Mean nearest-neighbour distance and band gap across crystals of space group I4_1/a

Let's start with the table. It has 11 crystals of space group I4_1/a, and the mean nearest-neighbour distance and band gap for each come from calculations with PBEsol in Quantum ESPRESSO.

| crystal | mean nearest-neighbour distance (Å) | band gap (eV) |
|---|---|---|
| LiVF4 | 1.944 | 1.05 |
| SrWSe4 | 2.461 | 0.56 |
| HfGeO4 | 1.838 | 4.27 |
| HfSiO4 | 1.732 | 4.96 |
| NbSe2 | 2.483 | 0.00 |
| MoPbO4 | 1.914 | 2.55 |
| HfSnO4 | 2.011 | 3.07 |
| K2Si2O5 | 1.825 | 4.50 |
| ZrHfS4 | 2.488 | 0.91 |
| CaWO4 | 1.902 | 4.02 |
| Na2Si2O5 | 1.776 | 4.07 |

- Among these crystals, HfSiO4 has the largest band gap, 4.96 eV, while NbSe2 has the smallest, 0.00 eV.
- Now compare band gap with mean nearest-neighbour distance: crystals with a larger band gap mostly have a smaller mean nearest-neighbour distance.
- If you compare HfGeO4 with Na2Si2O5, it goes against the trend. HfGeO4 has the larger band gap (4.27 eV against 4.07 eV), and still its mean nearest-neighbour distance (1.838 Å) is larger than that of Na2Si2O5 (1.776 Å).